Band gap, ionisation energy and electron affinity of films that contain antimony

We calculated the band gap, ionisation energy and electron affinity of 8 films that contain antimony with r2SCAN+rVV10. The calculations used the unnamed code. The table gives the results. We used structures relaxed with PBEsol.

```
crystal,crystal structure,film,band gap (eV),ionisation energy (eV),electron affinity (eV)
AlGa4SbAs4(010),Cm,4.1 Å,1.767,5.44,3.676
AlGaInSb2P(110),C222_1,17.2 Å,0.953,4.69,3.734
Ga5Sb3AsN(100),–,"8 Å, N at the surface",0.982,4.93,3.950
Ga5Sb3As2(100),–,"8 Å, As at the surface",0.956,4.92,3.960
Ga5Sb3AsP(100),–,"8 Å, P at the surface",1.016,5.00,3.980
GeSnSb2Te5(010),Cm,12.2 Å,0.558,4.58,4.021
Al3Ga2Sb5(100),C2,9.7 Å,0.562,4.72,4.154
Al2GaSb3(11-20),P3m1,10.9 Å,0.682,4.96,4.281
```

The electron affinity largely runs against the band gap. Crystals with a larger band gap mostly show a smaller electron affinity. Ga5Sb3AsP(100) and AlGaInSb2P(110) go against this trend. The band gap of Ga5Sb3AsP(100) is larger (1.016 eV against 0.953 eV). Yet its electron affinity is larger: 3.980 eV against 3.734 eV. Likewise, Al2GaSb3(11-20) has a larger band gap than GeSnSb2Te5(010) (0.682 eV vs. 0.558 eV) but a larger electron affinity (4.281 eV vs. 4.021 eV). The electron affinity ranges from 3.676 eV for AlGa4SbAs4(010) to 4.281 eV for Al2GaSb3(11-20).